Using VASP 6.6.1 with PBEsol, the maximum gap near the Fermi level, maximum shift of a host atom and outward shift of the neighbours were calculated for 11 point defects in crystals that contain zinc, and the results are collected in the table below.

```
crystal     crystal structure                                                       defect  max. gap near the Fermi level (eV)  max. shift of a host atom (Å)  mean outward shift of neighbours (Å)
Mg5ZnO6                  C2/m                   Mg vacancy (site 3 of 3), cell of 23 atoms                                3.74                           0.13                                   0.1
MgZnO2                     Cm                   Mg vacancy (site 2 of 3), cell of 35 atoms                                1.89                           0.34                                   0.2
Zn3SeS2                C222_1             Se-on-S antisite (site 2 of 2), cell of 24 atoms                                1.73                           0.09                                   0.1
Mg2Zn3O5                 Imm2            Mg-on-Zn antisite (site 2 of 2), cell of 30 atoms                                1.59                           0.01                                   0.0
MgZn2SeS2                P3m1                   S vacancy (next to 4 Zn), cell of 23 atoms                                1.53                           0.71                                  -0.1
Zn3Te2Se                I-4m2                                 Se vacancy, cell of 29 atoms                                1.45                           0.77                                   0.0
Zn2SeS                    R3m    S-on-Zn antisite (next to 1 S and 3 Se), cell of 28 atoms                                1.29                           0.31                                   0.1
Mg3Zn2CdO6                 Cm                    O vacancy (site 1 of 6), cell of 23 atoms                                1.01                           0.23                                   0.0
ZnIn2Se4                  I-4            Zn-on-In antisite (site 1 of 2), cell of 35 atoms                                0.95                           0.15                                  -0.1
MgZnCd3Te5                R3m  Zn-on-Te antisite (next to 3 Cd and 1 Zn), cell of 30 atoms                                0.60                           0.29                                  -0.1
Zn2Hg2Te3S                 Pm                   Te vacancy (site 2 of 3), cell of 31 atoms                                0.44                           0.89                                  -0.5
```

- The Mg vacancy in Mg5ZnO6 has the largest maximum gap near the Fermi level in the table (3.74 eV), while the smallest maximum gap near the Fermi level belongs to the Te vacancy in Zn2Hg2Te3S (0.44 eV).
- As a rough trend, the outward shift of the neighbours is larger for crystals whose maximum gap near the Fermi level is larger.
- The Mg-on-Zn antisite in Mg2Zn3O5 departs from this tendency: its maximum gap near the Fermi level is larger than that of the S-on-Zn antisite in Zn2SeS (1.59 eV against 1.29 eV), yet its outward shift of the neighbours is smaller (0.0 Å against 0.1 Å).
- The mean maximum gap near the Fermi level is 2.06 eV for the 4 crystals that contain oxygen and 1.14 eV for the others.